Each row is one of 19 point defects in crystals that contain lutetium, with its change in volume per atom and distance to the site's neighbours as calculated with MACE-MPA-0 in MACE.

\begin{tabular}{lrrrr}
\hline
crystal & crystal structure & defect & change in volume (\%) & mean distance to neighbours (Å) \\
\hline
LuNbSi2O8 & I-4m2 & B-doped, cell of 36 atoms & -2.0 & 1.53 \\
LuBO3 & R-3c & 25\% Zn & 6.3 & 1.85 \\
LuYTa2O8 & C2 & Nb-doped, cell of 24 atoms & 0.4 & 1.92 \\
LaLuO3 & P3m1 & Hf-doped, cell of 30 atoms & -0.8 & 2.04 \\
LuNi2B2C & I4/mmm & 10\% Cu & 0.6 & 2.14 \\
Lu3GaO6 & R-3 & Pb-doped, cell of 40 atoms & 3.5 & 2.18 \\
LuPO4 & I4\_1/amd & Ti-doped, cell of 36 atoms & -2.9 & 2.20 \\
LuN & I4/mmm & 6.25\% Hf, −0.8\% biaxial strain in the (001) plane & -0.5 & 2.27 \\
GdLuO3 & P3m1 & 16.7\% Ca & 1.0 & 2.30 \\
Lu2NbVO8 & I-4 & Eu-doped, cell of 24 atoms & 2.6 & 2.44 \\
LuTiN2 & P4/mmm & Ge-doped, cell of 32 atoms & 4.1 & 2.46 \\
LuTaO4 & C2/c & Sr-doped, cell of 24 atoms & 4.6 & 2.50 \\
Lu2MgS4 & spinel & Au-doped, cell of 28 atoms & 0.3 & 2.51 \\
Lu2CdS4 & spinel & Ag-doped, cell of 28 atoms & 0.8 & 2.60 \\
LuYSe2F2 & R-3m & Hf-doped, cell of 24 atoms & -2.3 & 2.70 \\
LuScB2S6 & R-3 & Y-doped, cell of 40 atoms & 0.7 & 2.74 \\
LuInAu2 & Heusler & 12.5\% Al & -0.9 & 2.81 \\
LuS & rock salt & 12.5\% Cl & 1.8 & 2.86 \\
LuScPt2Bi2 & R3m & Au-doped, cell of 24 atoms & 1.1 & 2.92 \\
\hline
\end{tabular}

If we look down the distance to the site's neighbours column, Au-doped LuScPt2Bi2 has the largest distance to the site's neighbours, 2.92 Å, while B-doped LuNbSi2O8 has the smallest distance to the site's neighbours, 1.53 Å. As for change in volume per atom and distance to the site's neighbours, I can't see a clear link between them in these numbers.